**Formation energy and density of states near the Fermi level of crystals that contain vanadium**

The values of formation energy and density of states near the Fermi level shown here for 6 crystals that contain vanadium were obtained from calculations with PBEsol, run in VASP.

| crystal | formation energy (eV/atom) | DOS within 0.2 eV of the Fermi level (states/eV per atom) |
|---|---|---|
| V3Co (Pm-3n) | -0.222 | 0.80 |
| V4CN3 (Pmmm) | -1.036 | 0.74 |
| VW2N3 (Immm) | -0.402 | 0.69 |
| HfTi2VSi4 (Pmm2) | -0.512 | 0.55 |
| V3WP4 (P-3m1) | -0.806 | 0.45 |
| V2GePbO6 (Fm-3m) | -1.853 | 0.36 |

- On the whole, formation energy and density of states near the Fermi level rise together in this table: where the formation energy is higher, the density of states near the Fermi level is mostly higher too.
- A departure from this pattern is seen for HfTi2VSi4 and V4CN3. Their formation energies are -0.512 eV/atom and -1.036 eV/atom, so HfTi2VSi4 has the higher formation energy, but the densities of states near the Fermi level are 0.55 states/eV per atom and 0.74 states/eV per atom, so the density of states near the Fermi level of HfTi2VSi4 is lower.
- Of all the entries, V3Co reaches the highest density of states near the Fermi level and V2GePbO6 the lowest, with 0.80 states/eV per atom and 0.36 states/eV per atom respectively.